Computed band gap and electron affinity in a set of films with (010) faces

For 6 films with (010) faces, the band gap and electron affinity were calculated with HSEsol, using VASP 6.6.1. The results are given in the following table. The crystal structures had been relaxed beforehand with a different method, PBEsol.

\begin{tabular}{lrrrr}
\hline
crystal & crystal structure & film & band gap (eV) & electron affinity (eV) \\
\hline
ScAlIn2N4(010) & – & 8 Å, N at the surface & 2.2 & 3.4 \\
HfTiO4(010) & P2\_12\_12 & 10.2 Å & 4.5 & 3.4 \\
Ge2SnSe3(010) & Cm & 6.0 Å & 1.0 & 3.9 \\
Sn2Sb2Te5(010) & Cm & 12.4 Å & 0.8 & 4.0 \\
Ge2SeS(010) & Cm & 5.8 Å & 0.9 & 4.1 \\
In3Sb2P(010) & Imm2 & 6.7 Å & 0.8 & 4.4 \\
\hline
\end{tabular}

The data indicate that a smaller electron affinity is usually found alongside a larger band gap. Against the tendency, Ge2SeS(010) shows a larger band gap than Sn2Sb2Te5(010) (0.9 eV against 0.8 eV) together with a larger electron affinity (4.1 eV against 4.0 eV).